### Computed density and volume per atom for crystals that contain titanium

Below are calculated density and volume per atom for 6 crystals that contain titanium. The values come from vdW-DF-cx calculations run in VASP. The column for mean atomic mass is derived from the formula alone.

```
crystal  structure  density (g/cm³)  mean atomic mass (u)  volume per atom (Å³)
TiO         P4/mmm              3.3                  31.9                  15.9
Ti3AlC       Pm-3m              4.2                  36.5                  14.3
TiO2      P4_2/mnm              4.2                  26.6                  10.4
TiC        WC type              4.7                  29.9                  10.6
TiPd        P4/mmm              8.5                  77.1                  15.0
TiSe     NiAs type              6.3                  63.4                  16.7
```

Across the table, mean atomic mass and volume per atom largely rise together. Ti3AlC and TiO do not follow this: Ti3AlC has the higher mean atomic mass (36.5 u against 31.9 u), but its volume per atom is smaller (14.3 Å³ against 15.9 Å³).